**Crystals that contain silicon: volumes per atom**

Here we compare volumes per atom for 7 crystals that contain silicon. The values come from calculations with MACE-MPA-0+D3(BJ), run in MACE 0.3.16. Mean atomic mass needs no calculation. The formula alone gives it.

```
crystal,structure,mean atomic mass (u),volume per atom (Å³)
Si2GeN4,Imma,26.40,8.821
ZrSiO4,I4_1/a,30.55,10.086
HfSiO4,I4_1md,45.10,10.128
Hf2SiGeO8,P-1,48.81,10.402
MgZnSiO4,I2_12_12_1,25.97,11.491
LuYSi2O7,C2,39.28,12.837
SiGeSn2O8,R3m,38.84,23.998
```

Knowing the mean atomic mass of a crystal here does not help predict its volume per atom. LuYSi2O7 and SiGeSn2O8 have nearly the same mean atomic mass, 39.28 u and 38.84 u. Their volume per atom differs clearly: 12.837 Å³ against 23.998 Å³. At the top of the range is SiGeSn2O8, with the largest volume per atom: 23.998 Å³. At the bottom is Si2GeN4, with 8.821 Å³.

A caution: some of these crystals exist only on paper. Calculations of this kind do not show which ones can be made.